We calculated the maximum shift of a host atom and defect formation energy of 11 point defects in crystals that contain vanadium. The method was PET-OMat-S, and the program was UPET 0.3.1. The results fill the table below.

```
crystal    crystal structure                                            defect  max. shift of a host atom (Å)  defect formation energy (eV)
V6HgGe                  Pm-3               Ge-on-Hg antisite, cell of 32 atoms                           0.07                        -2.306
Nb2VSi6                 C222                Nb-on-V antisite, cell of 36 atoms                           0.06                        -0.278
VNi3                  I4/mmm                  H interstitial, cell of 37 atoms                           0.06                         0.128
Ti3VSi4                 Pmmm  V-on-Si antisite (site 1 of 2), cell of 32 atoms                           0.17                         0.390
VNiSi           half-Heusler               Ni-on-Si antisite, cell of 24 atoms                           0.09                         0.969
VMo3N4                 P-3m1        N vacancy (next to 6 Mo), cell of 31 atoms                           0.05                         1.343
TiVSi2Ge2               F222                       V vacancy, cell of 35 atoms                           0.11                         2.791
TaNbVC3                 P3m1                       V vacancy, cell of 23 atoms                           0.11                         4.162
HfV2Si               Heusler                      Si vacancy, cell of 31 atoms                           0.15                         4.673
Li6VCl8                Fm-3m        Cl vacancy (6-fold site), cell of 29 atoms                           0.20                         4.707
VB2                   P6/mmm                  N interstitial, cell of 25 atoms                           0.19                         4.809
```

At the top for maximum shift of a host atom stands the Cl vacancy in Li6VCl8, with 0.20 Å. At the bottom stands the N vacancy in VMo3N4, with 0.05 Å. As a rule, the maximum shift of a host atom goes up with the defect formation energy. It is a tendency, not a law. Not every crystal fits. The N vacancy in VMo3N4 has a higher defect formation energy than the Ge-on-Hg antisite in V6HgGe, 1.343 eV against -2.306 eV. Yet its maximum shift of a host atom is smaller, 0.05 Å against 0.07 Å. All defects here carry no charge. Their energies assume that atoms are exchanged with the pure elements.